**Maximum atomic spin moment and change in volume per atom of point defects in crystals that contain oxygen**

Here we look at 9 point defects in crystals that contain oxygen. For each one, PBE calculations in VASP gave the maximum atomic spin moment and change in volume per atom shown in the table.

| crystal | crystal structure | defect | max. spin moment of an atom (μB) | change in volume (%) |
|---|---|---|---|---|
| Al2O3 | R-3c | Sn-doped, cell of 40 atoms | 0.358 | 3.9 |
| YTaO4 | C2/m | 16.7% Hf | 0.376 | 1.0 |
| Zn3Ga2O6 | R3m | 16.7% N | 0.542 | 0.9 |
| CaAs2O6 | P-31m | Ge-doped, cell of 27 atoms | 0.084 | 0.5 |
| AlGaO3 | R32 | Zn-doped, cell of 40 atoms | 0.095 | 0.5 |
| Al2CuAgO4 | P-6m2 | N-doped, cell of 32 atoms | 0.232 | 0.4 |
| TaCrO4 | Cmmm | Nb-doped, cell of 24 atoms | 2.772 | -0.3 |
| SrTiO3 | Cm | 16.7% V, +0.75% biaxial strain in the (11-20) plane | 0.802 | -0.5 |
| ZrHfSi2O8 | I-4m2 | 16.7% B | 0.178 | -1.6 |

The largest change in volume per atom in the table belongs to Sn-doped Al2O3 (3.9 %), the smallest to ZrHfSi2O8 with 16.7% B (-1.6 %). Knowing the change in volume per atom of a crystal here tells you little about its maximum atomic spin moment. Averaged over the 3 crystals that contain aluminium, the change in volume per atom is 1.6 %. The remaining crystals average 0.0 %.